# Minimum optical phonon frequency, maximum zone-centre phonon frequency without LO shift and volume per atom for a set of crystals that contain tantalum

For 7 crystals that contain tantalum I calculated the minimum optical phonon frequency, maximum zone-centre phonon frequency without LO shift and volume per atom with PBE, running the calculations in VASP 6.6.1. The table lists the results.

```
crystal    structure  min. optical phonon at Γ (cm⁻¹)  max. phonon at Γ, no LO shift (cm⁻¹)  volume per atom (Å³)
TiTaAl2       P4/mmm                              129                                304.18                 16.41
LiTaO3          R-3c                             -159                                884.26                 10.90
ScTaO4         I-4m2                               97                                660.28                 13.50
TaPb2BiO6        R-3                               32                                721.24                 15.53
TaNbAg2O6     P4/mmm                             -170                                867.02                 12.73
TaPbAsO6        P312                               44                                725.45                 14.21
Na2TaNbO6       Pmm2                              -82                                852.46                 12.68
```

Crystals with a larger volume per atom mostly have a lower maximum zone-centre phonon frequency without LO shift. This does not hold for TaPb2BiO6 and ScTaO4: TaPb2BiO6 has the larger volume per atom of the two, 15.53 Å³ against 13.50 Å³, and still the higher maximum zone-centre phonon frequency without LO shift, 721.24 cm⁻¹ against 660.28 cm⁻¹. In this table TiTaAl2 reaches the largest volume per atom, 16.41 Å³, while LiTaO3 has the smallest volume per atom, 10.90 Å³. I expect the volumes from PBE to be slightly above measured values, and the densities therefore slightly below. I list imaginary phonon frequencies as negative numbers. Where one appears, the structure is not stable in the form given.